**Crystals of space group I4/m and their calculated longitudinal speed of sound and Young's modulus**

For 9 crystals of space group I4/m, the longitudinal speed of sound and Young's modulus were calculated with PBEsol, using VASP 6.6.1, and are collected in the table that follows.

| crystal | longitudinal speed of sound (km/s) | Young's modulus (GPa) |
|---|---|---|
| Ni4Re | 5.9 | 329.1 |
| Sc4AlN5 | 10.1 | 392.4 |
| Zr5Se4 | 4.5 | 102.5 |
| Sc4GaN5 | 9.1 | 346.7 |
| Ni4W | 5.7 | 283.2 |
| Tl2TeS4 | 2.3 | 25.4 |
| ScAu4 | 3.7 | 136.8 |
| Sc4InN5 | 8.6 | 345.4 |
| TaAg4 | 4.1 | 108.3 |

Among these crystals, Sc4AlN5 has the highest Young's modulus and Tl2TeS4 the lowest. On the whole, crystals with a higher Young's modulus also have a higher longitudinal speed of sound. Consider, as a counterexample, ScAu4 and Zr5Se4. The Young's modulus is 136.8 GPa for ScAu4 and 102.5 GPa for Zr5Se4, whereas the longitudinal speed of sound is 3.7 km/s and 4.5 km/s, so the longitudinal speed of sound of ScAu4 is lower despite its higher Young's modulus.